The table lists the outward shift of the neighbours, defect formation energy, maximum shift of a host atom and gap between filled and empty levels of 11 point defects in crystals that contain oxygen, calculated with PBEsol in VASP.

```
crystal,crystal structure,defect,mean outward shift of neighbours (Å),defect formation energy (eV),max. shift of a host atom (Å),gap between filled and empty levels (eV)
YScTa2O8,P2,"O vacancy (next to 2 Ta and 1 Y), cell of 23 atoms",-0.04,6.02,0.1,1.11
La2O3,Ia-3,"La vacancy (site 2 of 2), cell of 39 atoms",0.46,12.94,0.5,0.00
Al2CuO4,Imma,"Cu-on-Al antisite (6-fold site), cell of 28 atoms",0.10,6.80,0.1,0.00
LaAlO3,Cmcm,"Al vacancy (site 2 of 2), cell of 29 atoms",0.08,12.09,0.3,0.15
BiFeO3,R3c,"Fe-on-Bi antisite, cell of 30 atoms",-0.22,1.33,0.4,0.49
AlInO3,R32,"Al-on-In antisite, cell of 40 atoms",-0.17,-3.44,0.2,2.45
TaAlO4,C2/m,"Ta-on-Al antisite, cell of 36 atoms",0.11,3.09,0.4,0.79
MgZnO2,Pmn2_1,"Zn-on-Mg antisite, +2% biaxial strain in the (001) plane, cell of 32 atoms",0.01,2.45,0.0,1.68
Cu7AgO4,R-3m,"Cu vacancy (site 3 of 3), cell of 23 atoms",-0.13,0.54,0.2,0.00
Zr3HfO8,P-4m2,"Hf-on-Zr antisite (site 1 of 2), cell of 48 atoms",-0.02,-0.29,0.0,4.10
Hf3SnO8,Immm,"O vacancy (site 1 of 3), cell of 23 atoms",-0.04,4.53,0.7,1.93
```

- Crystals with a larger outward shift of the neighbours mostly had a higher defect formation energy as well.
- The Zn-on-Mg antisite in MgZnO2 and the O vacancy in YScTa2O8 went against this tendency. The Zn-on-Mg antisite in MgZnO2 had the larger outward shift of the neighbours (0.01 Å against −0.04 Å), yet its defect formation energy (2.45 eV) was lower than that of the O vacancy in YScTa2O8 (6.02 eV).
- The largest outward shift of the neighbours in the table belonged to the La vacancy in La2O3 (0.46 Å), the smallest to the Fe-on-Bi antisite in BiFeO3 (−0.22 Å).

Only neutral defects were considered, and the pure elements served as the reservoirs for exchanged atoms.